The distance to the site's neighbours and change in volume per atom of 11 point defects in crystals that contain arsenic are given in the table. All of them were obtained from calculations with PBEsol in Quantum ESPRESSO.

| crystal | crystal structure | defect | mean distance to neighbours (Å) | change in volume (%) |
|---|---|---|---|---|
| Sr4As2O | I4/mmm | La-doped, cell of 35 atoms | 2.703 | 0.2 |
| Hf3Ru3As2P | P-6 | Sb-doped, cell of 27 atoms | 2.687 | 1.8 |
| Al4As3P | P-43m | 16.7% Sn | 2.580 | 3.4 |
| Rh2As | antifluorite | 25% Sb | 2.557 | 4.1 |
| Y4As2S3 | P-6m2 | Zr-doped, cell of 27 atoms | 2.545 | -2.1 |
| SrCu2As2 | I4/mmm | Li-doped, cell of 25 atoms | 2.511 | 0.3 |
| AlInAs2 | P-4m2 | Ga-doped, cell of 32 atoms | 2.469 | -1.3 |
| AlGaInAs3 | Pmm2 | 12.5% Zn | 2.441 | -0.2 |
| AlGaAsN | Pm | 25% S | 2.419 | -0.5 |
| TiCdAsP | R3m | 12.5% O | 2.400 | -1.8 |
| GaTlAsP | Pmm2 | 25% C, −0.75% biaxial strain in the (001) plane | 2.174 | -3.4 |

On the whole, the distance to the site's neighbours goes up with the change in volume per atom: where the change in volume per atom is larger, the distance to the site's neighbours is mostly larger too. The tendency does not hold for Rh2As with 25% Sb and La-doped Sr4As2O. Although Rh2As with 25% Sb has a larger change in volume per atom (4.1 % against 0.2 %), its distance to the site's neighbours (2.557 Å) is smaller than that of La-doped Sr4As2O (2.703 Å). Likewise, AlGaInAs3 with 12.5% Zn has a larger change in volume per atom than Zr-doped Y4As2S3 (-0.2 % and -2.1 %), but the distance to the site's neighbours of AlGaInAs3 with 12.5% Zn is smaller than that of Zr-doped Y4As2S3, with 2.441 Å against 2.545 Å. Of the crystals in the table, Rh2As with 25% Sb has the largest change in volume per atom (4.1 %) and GaTlAsP with 25% C the smallest change in volume per atom (-3.4 %).